### The elastic constant C11, elastic constant C33 and formation energy of crystals that contain tantalum

In this section we look at 7 crystals that contain tantalum, whose elastic constant C11, elastic constant C33 and formation energy were calculated with SevenNet-l3i5 in SevenNet and are given in the table below. Only the mean atomic mass stands apart from the calculated values, because it is determined by the formula.

| crystal | structure | mean atomic mass (u) | C11 (GPa) | C33 (GPa) | formation energy (eV/atom) |
|---|---|---|---|---|---|
| TaAl10W | P312 | 52.9 | 173.0 | 190 | −0.19 |
| TaCr2MoCN3 | P3m1 | 54.4 | 372.9 | 602 | −0.27 |
| TiTa2Co9 | P-3m1 | 78.3 | 320.5 | 338 | −0.28 |
| TiTaNbSi3 | I4mm | 67.7 | 214.8 | 404 | −0.32 |
| Ta3Co3SiGe2 | P-62m | 99.2 | 268.3 | 297 | −0.46 |
| Zr4Ta3VC4N4 | P3m1 | 66.4 | 398.1 | 572 | −0.71 |
| ZrTaN2 | P-6 | 75.0 | 404.4 | 525 | −1.33 |

In most cases, a crystal with a higher elastic constant C11 also has a higher elastic constant C33, though this should be read as a tendency rather than a strict rule. The tendency does not hold for ZrTaN2 and TaCr2MoCN3. With a higher elastic constant C11 (404.4 GPa against 372.9 GPa), ZrTaN2 still has a lower elastic constant C33 (525 GPa against 602 GPa). If we separate out the 3 crystals that contain nitrogen, their mean elastic constant C33 comes to 566 GPa, compared with 307 GPa for the others. The elastic constant C33 ranges from 190 GPa for TaAl10W up to 602 GPa for TaCr2MoCN3.